This covers 11 films that contain zinc. For each one the table gives band gap, ionisation energy and surface energy, calculated with PBEsol in GPAW 26.7.0.

| crystal | crystal structure | film | band gap (eV) | ionisation energy (eV) | surface energy (J/m²) |
|---|---|---|---|---|---|
| Zn6As3BrCl2(10-10) | P31m | 12.3 Å | 0.62 | 4.88 | 0.2 |
| Na2Zn2S3(010) | P2_1/c | 10.6 Å | 2.33 | 4.99 | 0.4 |
| ZnSnAs2(110) | I-42d | 4.1 Å | 0.86 | 5.13 | 0.6 |
| Zn2HgTe3(11-20) | P3m1 | 6.6 Å | 1.39 | 5.14 | 0.3 |
| Zn2CdTe3(100) | I-4m2 | 6.6 Å | 1.43 | 5.18 | 0.3 |
| MgZnCdO3(11-20) | P3m1 | 8.3 Å | 1.20 | 5.63 | 0.9 |
| ZnSe(110) | zinc blende | 11.9 Å | 1.71 | 5.67 | 0.4 |
| ZnCdSeS(11-20) | R3m | 4.1 Å | 2.23 | 5.89 | 0.3 |
| TiZnO3(0001) | R-3 | 4.6 Å | 2.77 | 6.05 | 0.7 |
| ZnSb2O6(001) | P4_2/mnm | 9.3 Å | 0.87 | 7.36 | 2.0 |
| Zn2GeO4(110) | I-42d | 10.1 Å | 1.73 | 7.85 | 1.0 |

Of all these crystals, ZnSb2O6(001) has the highest surface energy and Zn6As3BrCl2(10-10) the lowest. The values are 2.0 J/m² and 0.2 J/m². Surface energy and ionisation energy tend to go together. Where the surface energy is higher, the ionisation energy is usually higher too. It doesn't hold for every pair. ZnSnAs2(110) has a surface energy of 0.6 J/m² and ZnCdSeS(11-20) one of 0.3 J/m². Still, the ionisation energy of ZnSnAs2(110) (5.13 eV) is lower than that of ZnCdSeS(11-20) (5.89 eV). Na2Zn2S3(010) does not follow the tendency either, compared with Zn2CdTe3(100). Its surface energy is higher, at 0.4 J/m² against 0.3 J/m². Its ionisation energy is lower, though, at 4.99 eV against 5.18 eV. The mean surface energy is 1.1 J/m² for the 4 crystals that contain oxygen. For all others it is 0.4 J/m².